The following table gives the mean nearest-neighbour distance, electron affinity, ionisation energy and surface energy of 10 films that contain barium. Every value in it was calculated with PBEsol in the unnamed plane-wave code.

```
crystal         crystal structure   film  mean nearest-neighbour distance (Å)  electron affinity (eV)  ionisation energy (eV)  surface energy (J/m²)
BaNiF6(11-20)                R-3m  7.3 Å                               1.8966                     7.0                     8.4                   0.21
Ba2YNbO6(110)               Fm-3m  8.9 Å                               2.1411                     3.0                     5.4                   1.32
ThBaTe4(110)                 C2/m  5.7 Å                               2.9856                     4.1                     5.1                   0.52
Ba2LaTaO6(010)               C2/m  6.0 Å                               2.1269                     2.3                     4.6                   0.97
BaAgSeF(100)               P4/nmm  4.3 Å                               2.5600                     3.0                     4.2                   0.57
Ba3Lu2O6(101)              I4/mmm  4.2 Å                               2.2178                     1.5                     4.1                   0.68
BaHfAs2(11-20)               R-3m  4.0 Å                               2.7416                     3.0                     3.9                   0.65
BaAgP(11-20)             P6_3/mmc  6.6 Å                               2.6975                     3.5                     3.6                   0.90
BaSrBiCl(110)              P4/mmm  6.6 Å                               3.2051                     2.7                     3.3                   0.25
Ba2MgAs2(100)              Cmc2_1  9.1 Å                               2.8344                     2.7                     3.3                   0.81
```

On the whole, crystals with a higher ionisation energy have a smaller mean nearest-neighbour distance, though the rule is not strict. I would point to ThBaTe4(110) and Ba3Lu2O6(101) as a case that goes against this. Although ThBaTe4(110) has the higher ionisation energy (5.1 eV, compared with 4.1 eV), its mean nearest-neighbour distance (2.9856 Å) is larger than that of Ba3Lu2O6(101) (2.2178 Å).